Results for point defects in crystals that contain niobium: density of states near the Fermi level, change in volume per atom and distance to the site's neighbours

The following table contains calculated values of the density of states near the Fermi level, change in volume per atom and distance to the site's neighbours for 7 point defects in crystals that contain niobium. The calculations were performed in the unnamed code with r2SCAN.

| crystal | crystal structure | defect | DOS within 0.4 eV of the Fermi level (states/eV per atom) | change in volume (%) | mean distance to neighbours (Å) |
|---|---|---|---|---|---|
| HfNbW2C3 | R3m | Zr-doped, cell of 28 atoms | 0.2 | 1.1 | 2.27 |
| Hf3TaNb2N6 | P3m1 | 16.7% S | 0.3 | 7.5 | 2.59 |
| NbW2Mo | Pmmm | 25% Ta | 0.4 | 0.0 | 2.77 |
| Nb2CN | Imm2 | O-doped, cell of 32 atoms | 0.4 | 0.1 | 2.28 |
| Nb3Sb | Pm-3n | Ge-doped, cell of 32 atoms | 0.8 | -0.9 | 2.90 |
| NbRu3 | P4/mmm | Cu-doped, −1.6% biaxial strain in the (001) plane, cell of 32 atoms | 1.0 | -0.3 | 2.71 |
| Nb | bcc | 3.12% As | 1.2 | -0.6 | 2.84 |

Of the crystals in the table, Hf3TaNb2N6 with 16.7% S has the largest change in volume per atom, at 7.5 %, and Ge-doped Nb3Sb has the smallest, at -0.9 %. In general, crystals with a larger change in volume per atom have a smaller distance to the site's neighbours, although the relation is not strict. This does not hold for Hf3TaNb2N6 with 16.7% S and Zr-doped HfNbW2C3. The change in volume per atom is 7.5 % for Hf3TaNb2N6 with 16.7% S and 1.1 % for Zr-doped HfNbW2C3, whereas the distance to the site's neighbours is 2.59 Å for Hf3TaNb2N6 with 16.7% S and 2.27 Å for Zr-doped HfNbW2C3, so that the distance to the site's neighbours of Hf3TaNb2N6 with 16.7% S is larger.